We used GPAW 26.7.0 with WC to calculate the mean nearest-neighbour distance and density of states near the Fermi level of 8 single layers, and the table summarizes what came out.

```
crystal  mean nearest-neighbour distance (Å)  DOS within 0.2 eV of the Fermi level (states/eV per atom)
Nb3Se4                                2.6071                                                      0.631
TaWSe4                                2.5453                                                      0.560
HfSnTe4                               2.8763                                                      0.318
Y3Se4                                 2.7893                                                      0.249
WMoTe4                                2.7247                                                      0.217
WSnSe4                                2.5688                                                      0.274
TaTe2                                 2.7803                                                      0.687
AgF                                   2.3575                                                      0.503
```

Across this set, knowing the density of states near the Fermi level of a crystal says little about its mean nearest-neighbour distance.